I ran rev-vdW-DF2 calculations in CP2K 2026.2 for 7 crystals of space group Imma that contain oxygen. The table gives their minimum direct gap, lattice parameter a and lattice parameter b. The mean atomic mass was not calculated. It is read off from the formula of each crystal.

| crystal | minimum direct gap (eV) | mean atomic mass (u) | a (Å) | b (Å) |
|---|---|---|---|---|
| Zn2SnO4 | 0.67 | 44.8 | 6.072 | 6.3504 |
| SrSnO3 | 1.53 | 50.9 | 5.801 | 8.1839 |
| SrTiO3 | 1.86 | 36.7 | 5.549 | 7.8397 |
| Ca2SnO4 | 2.15 | 37.6 | 6.610 | 6.7324 |
| Mg2SnO4 | 2.25 | 33.0 | 6.141 | 6.3277 |
| SrZrO3 | 3.65 | 45.4 | 5.852 | 8.2283 |
| SrHfO3 | 4.10 | 62.8 | 5.783 | 8.1409 |

SrZrO3 comes out with the largest lattice parameter b, 8.2283 Å. At the other end is Mg2SnO4, with 6.3277 Å. Crystals with a higher mean atomic mass mostly have a larger lattice parameter b as well. It is a tendency, not a strict rule. Compare Zn2SnO4 with SrTiO3. Zn2SnO4 has the higher mean atomic mass of the two, 44.8 u against 36.7 u. Its lattice parameter b is still smaller, 6.3504 Å against 7.8397 Å. The mean lattice parameter b is 8.0982 Å for the 4 crystals that contain strontium. It is 6.4702 Å for all others. With 44.8 u and 45.4 u, Zn2SnO4 and SrZrO3 are close in mean atomic mass. In lattice parameter b they are not, at 6.3504 Å against 8.2283 Å. Only one element changes along SrTiO3 7.8397 Å, SrZrO3 8.2283 Å, SrHfO3 8.1409 Å, going down a group. The lattice parameter b doesn't rise or fall all the way.